The work function and density of states near the Fermi level of 20 films with (111) faces are listed in the table below. All values were calculated at the PBE level with Quantum ESPRESSO 7.5. The crystal structures had been relaxed beforehand with PBEsol.

| crystal | crystal structure | film | work function (eV) | DOS within 0.2 eV of the Fermi level (states/eV per atom) |
|---|---|---|---|---|
| MgZr3(111) | – | 10 Å, Mg at the surface | 4.0 | 1.251 |
| Ag2Au3(111) | – | 12 Å, Ag at the surface | 4.6 | 0.291 |
| LaTl3(111) | Cu3Au type | 11.1 Å | 3.5 | 0.712 |
| Mg4Ge3Sn2(111) | – | 11 Å, Sn at the surface | 3.9 | 0.189 |
| Ni(111) | fcc | 16.0 Å | 5.1 | 1.677 |
| TaRu3(111) | Cu3Au type | 8.9 Å | 4.7 | 1.032 |
| TiPd3(111) | Cu3Au type | 6.7 Å | 4.9 | 0.472 |
| Ta2Co3Si4(111) | – | 9 Å, Ta at the surface | 3.7 | 0.491 |
| Au(111) | fcc | 7.1 Å | 5.1 | 0.315 |
| NiCu3(111) | – | 8 Å, Cu at the surface | 4.9 | 0.513 |
| La3Mg(111) | – | 12 Å, La at the surface | 3.1 | 1.436 |
| Cu3Sb2(111) | – | 10 Å, Sb at the surface | 3.5 | 0.350 |
| Ni2Cu3(111) | – | 10 Å, Ni at the surface | 5.1 | 0.974 |
| CoSi2(111) | – | 9 Å, Si at the surface | 5.2 | 0.654 |
| Ta(111) | bcc | 4.7 Å | 3.7 | 0.977 |
| Ir(111) | fcc | 15.5 Å | 5.4 | 1.021 |
| Ru3Sb(111) | Cu3Au type | 9.0 Å | 4.4 | 1.617 |
| MgZr6Sn(111) | – | 10 Å, Sn at the surface | 4.1 | 1.351 |
| Rh2P(111) | antifluorite | 12.7 Å | 4.6 | 0.462 |
| Pd(111) | fcc | 9.0 Å | 5.3 | 2.192 |

The density of states near the Fermi level does not vary in any systematic way with the work function for these crystals. The mean work function amounts to 3.8 eV for the 4 crystals that contain magnesium and to 4.6 eV for the others. Of all entries, Ir(111) shows the largest work function (5.4 eV) and La3Mg(111) the smallest (3.1 eV).